**Crystals of three elements: calculated density and mean nearest-neighbour distance**

The density and mean nearest-neighbour distance of 11 crystals of three elements were determined by LDA calculations in SIESTA 5.4.2 and are presented below. Values of the mean atomic mass follow from the formula of each crystal and are not calculation results.

| crystal | structure | mean atomic mass (u) | density (g/cm³) | mean nearest-neighbour distance (Å) |
|---|---|---|---|---|
| Cu6PtIr3 | P-6m2 | 115 | 15.3 | 2.53 |
| Cu6RhIr | P-6m2 | 85 | 12.0 | 2.53 |
| ZrHfN2 | C2/m | 74 | 10.8 | 2.23 |
| ZnGaAu | half-Heusler | 111 | 10.3 | 2.59 |
| Al2Au2C3 | R3m | 69 | 8.9 | 1.99 |
| LiAg2Ge | Heusler | 74 | 8.1 | 2.70 |
| Bi3SbTe6 | R3m | 151 | 7.7 | 3.08 |
| Ga3Pb2S2 | R-3m | 98 | 7.6 | 2.81 |
| NbBiSe4 | P-6m2 | 103 | 7.2 | 2.75 |
| Ga3SbAs2 | Cm | 80 | 5.5 | 2.47 |
| Sc2SN | P4/mmm | 34 | 4.1 | 2.40 |

The mean nearest-neighbour distance ranges from 1.99 Å for Al2Au2C3 to 3.08 Å for Bi3SbTe6. Crystals with a higher mean atomic mass tend to have a larger mean nearest-neighbour distance. This tendency is not without exceptions. Although Cu6PtIr3 has the higher mean atomic mass (115 u against 98 u for Ga3Pb2S2), its mean nearest-neighbour distance of 2.53 Å is smaller than that of Ga3Pb2S2, 2.81 Å. With LDA, calculated volumes generally fall below measured ones by a small margin, and the densities are accordingly somewhat high.